**Crystals that contain lead and their bulk modulus, mean nearest-neighbour distance, shear modulus and elastic constant C11**

For 12 crystals that contain lead we compute the bulk modulus, mean nearest-neighbour distance, shear modulus and elastic constant C11 with vdW-DF-cx, using SIESTA 5.4.2, and collect the results in the table below.

```
crystal           structure  bulk modulus (GPa)  mean nearest-neighbour distance (Å)  shear modulus (GPa)  C11 (GPa)
KPbCl3     cubic perovskite                28.9                               3.0183                 9.24         70
Pb4Bi2O              I4/mmm                49.5                               2.7675                11.20         88
GeSnPb2               P-4m2                37.0                               2.8293                14.67         59
HgPbTe2                R-3m                49.9                               3.0949                14.78         69
GePb            zinc blende                38.9                               2.7714                16.64         55
GePbO2                 P4mm                48.8                               2.1676                21.66         90
Sn2PbSe2S              P3m1                56.1                               2.9798                31.07         96
GePbSeS                 R3m                57.5                               2.8319                34.50        103
Sr3PbO                Pm-3m                47.3                               2.7773                39.53         96
YPbPS                P4/mmm                76.2                               2.8860                43.49        142
Ca3PbO                Pm-3m                57.8                               2.6072                49.94        116
BaNb2PbO6             Fm-3m               187.6                               2.2069                73.73        349
```

The bulk modulus and the elastic constant C11 largely move together: where the bulk modulus is higher, the elastic constant C11 is usually higher too. One exception concerns HgPbTe2 and Sr3PbO: HgPbTe2 has the higher bulk modulus, 49.9 GPa compared with 47.3 GPa, but its elastic constant C11, 69 GPa, is lower than the 96 GPa of Sr3PbO. The bulk modulus spans a range from 28.9 GPa for KPbCl3 to 187.6 GPa for BaNb2PbO6.